**Results for crystals that contain indium: Debye temperature, density and maximum zone-centre phonon frequency without LO shift**

The table lists the Debye temperature, density and maximum zone-centre phonon frequency without LO shift of 14 crystals that contain indium, all calculated with GFN1-xTB in tblite 0.8.0.

```
crystal      structure  elastic Debye temperature (K)  density (g/cm³)  max. phonon at Γ, no LO shift (cm⁻¹)
In3TlAs3P         Amm2                         193.74            5.900                                312.78
Ga5InAs6            R3                         262.80            5.230                                239.08
In6SbAs2P3        P31m                         203.34            5.187                                326.52
In5As2P3            C2                         226.77            5.005                                342.46
In4SbP3          I-42m                         211.92            4.972                                336.81
In3AsP2          I-4m2                         229.48            4.926                                338.93
In3AsP2         P6_3mc                         232.28            4.921                                349.46
In6AsP5           C222                         249.10            4.738                                343.20
AlIn2AsP2        I-4m2                         261.06            4.395                                364.36
Al3In2As3P2        R3m                         218.22            4.249                                423.67
AlGaIn4P6         P3m1                         299.74            4.149                                384.27
Al2In3P5           R3m                         313.74            3.759                                390.31
Al4In4P7N           Cm                         331.70            3.662                                442.58
Al3Ga2InP6          Cm                         392.02            3.220                                403.06
```

As the density grows, the maximum zone-centre phonon frequency without LO shift tends to fall, though not in every case. Compare Al3In2As3P2 and Al2In3P5: the density is 4.249 g/cm³ for Al3In2As3P2 and 3.759 g/cm³ for Al2In3P5, while the maximum zone-centre phonon frequency without LO shift is 423.67 cm⁻¹ and 390.31 cm⁻¹. Against the tendency, the maximum zone-centre phonon frequency without LO shift of Al3In2As3P2 is higher. The 6 crystals that contain aluminium have a mean maximum zone-centre phonon frequency without LO shift of 401.38 cm⁻¹, the others one of 323.65 cm⁻¹.